Calculated minimum optical phonon frequency, maximum zone-centre phonon frequency without LO shift and minimum direct gap for crystals of space group R-3

We ran HSE06 calculations in the unnamed plane-wave code for 10 crystals of space group R-3, and the table gives their minimum optical phonon frequency, maximum zone-centre phonon frequency without LO shift and minimum direct gap. The mean atomic mass is fixed by the chemical formula rather than computed.

| crystal | min. optical phonon at Γ (cm⁻¹) | max. phonon at Γ, no LO shift (cm⁻¹) | minimum direct gap (eV) | mean atomic mass (u) |
|---|---|---|---|---|
| Ba2LaTaO6 | 31.08 | 794.56 | 5.30 | 69.1 |
| CaPbO3 | 104.59 | 571.86 | 3.18 | 59.1 |
| La2ScInO6 | -76.46 | 680.26 | 6.14 | 53.4 |
| La2AlInO6 | 46.07 | 709.30 | 6.06 | 51.6 |
| ZnSnO3 | 115.43 | 645.88 | 3.50 | 46.4 |
| Ca2ScBiO6 | 81.25 | 713.96 | 4.27 | 43.0 |
| MgHfF6 | 31.10 | 662.61 | 9.71 | 39.6 |
| MgSnO3 | 160.11 | 650.76 | 4.82 | 38.2 |
| MgZrF6 | 31.97 | 655.54 | 9.22 | 28.7 |
| MgTiF6 | 28.07 | 683.14 | 6.94 | 23.3 |

There is a tendency for the minimum optical phonon frequency to be lower in crystals whose minimum direct gap is larger. An exception appears with MgHfF6 (minimum direct gap 9.71 eV, minimum optical phonon frequency 31.10 cm⁻¹) and La2ScInO6 (minimum direct gap 6.14 eV, minimum optical phonon frequency -76.46 cm⁻¹): the crystal with the larger minimum direct gap, MgHfF6, has the higher minimum optical phonon frequency. For the minimum optical phonon frequency, the two ends of the table are La2ScInO6 at -76.46 cm⁻¹ and MgSnO3 at 160.11 cm⁻¹. A quick reading aid for the table: negative entries are imaginary frequencies, and any such mode shows that the structure is not stable as given.